7 crystals of space group R3m listed. Their minimum direct gap, lattice parameter a and density were calculated with vdW-DF, run in SIESTA. Mean atomic mass was taken from the chemical formula. No calculation involved.

```
crystal    minimum direct gap (eV)   a (Å)  mean atomic mass (u)  density (g/cm³)
Al2O3                        4.192  3.0549                  20.4              3.6
ScAlGa2N4                    1.954  3.0820                  33.4              5.4
ZnSiN2                       0.662  3.1197                  30.4              4.5
Mg2ZnCdO4                    1.456  3.1475                  36.3              5.4
Sc4In3N7                     1.362  3.3051                  44.5              5.8
LiBS2                        0.934  3.4607                  20.5              2.1
NaBS2                        0.452  3.5410                  24.5              2.1
```

Minimum direct gap and lattice parameter a tend to move in opposite directions here. There are exceptions. Not all pairs follow. For Sc4In3N7, minimum direct gap is 1.362 eV and lattice parameter a is 3.3051 Å. For ZnSiN2, minimum direct gap is 0.662 eV and lattice parameter a is 3.1197 Å. So the larger minimum direct gap comes with the larger lattice parameter a here. Lattice parameter a runs from 3.0549 Å for Al2O3 up to 3.5410 Å for NaBS2.